**Calculated density of states near the Fermi level, maximum shift of a host atom and defect formation energy for oxygen interstitials**

The table below lists density of states near the Fermi level, maximum shift of a host atom and defect formation energy for 12 oxygen interstitials, all calculated with r2SCAN in VASP.

| crystal | crystal structure | defect | DOS within 0.4 eV of the Fermi level (states/eV per atom) | max. shift of a host atom (Å) | defect formation energy (eV) |
|---|---|---|---|---|---|
| TiB2 | P6/mmm | O interstitial, cell of 25 atoms | 0.18 | 0.21 | 2.59 |
| WSi2 | I4/mmm | O interstitial, cell of 28 atoms | 0.16 | 0.27 | 2.12 |
| Ir2P | antifluorite | O interstitial, cell of 25 atoms | 0.35 | 0.05 | 2.01 |
| Ti7WN8 | P-3m1 | O interstitial, cell of 33 atoms | 0.42 | 0.80 | 1.10 |
| RuB2 | Pmmn | O interstitial, cell of 25 atoms | 0.24 | 0.37 | 1.04 |
| TaWMo2Si8 | Pmmm | O interstitial, cell of 25 atoms | 0.18 | 0.16 | 0.59 |
| HfIr3 | Cu3Au type | O interstitial, cell of 33 atoms | 0.59 | 0.15 | 0.44 |
| Cu3Pt | Cu3Au type | O interstitial, cell of 33 atoms | 0.38 | 0.18 | 0.02 |
| TaNbCN | P3m1 | O interstitial, cell of 37 atoms | 0.44 | 0.15 | -0.11 |
| ZrHfTa2O8 | Pm | O interstitial, cell of 25 atoms | 0.19 | 0.27 | -2.94 |
| Ta | bcc | O interstitial, cell of 33 atoms | 1.07 | 0.37 | -4.10 |
| Hf2Cu | I4/mmm | O interstitial, cell of 28 atoms | 0.54 | 0.11 | -4.78 |

Roughly speaking, defect formation energy runs against density of states near the Fermi level: a higher density of states near the Fermi level mostly goes with a lower defect formation energy. Compare the O interstitial in Ti7WN8 with the O interstitial in ZrHfTa2O8: density of states near the Fermi level is 0.42 states/eV per atom and 0.19 states/eV per atom, defect formation energy is 1.10 eV and -2.94 eV. So the O interstitial in Ti7WN8 has the higher density of states near the Fermi level but the higher defect formation energy. Likewise for the O interstitial in Ir2P and the O interstitial in TaWMo2Si8: with 0.35 states/eV per atom against 0.18 states/eV per atom, the O interstitial in Ir2P has the higher density of states near the Fermi level, yet the O interstitial in Ir2P is the one whose defect formation energy is higher (2.01 eV vs. 0.59 eV). The defect formation energy runs from -4.78 eV for the O interstitial in Hf2Cu up to 2.59 eV for the O interstitial in TiB2.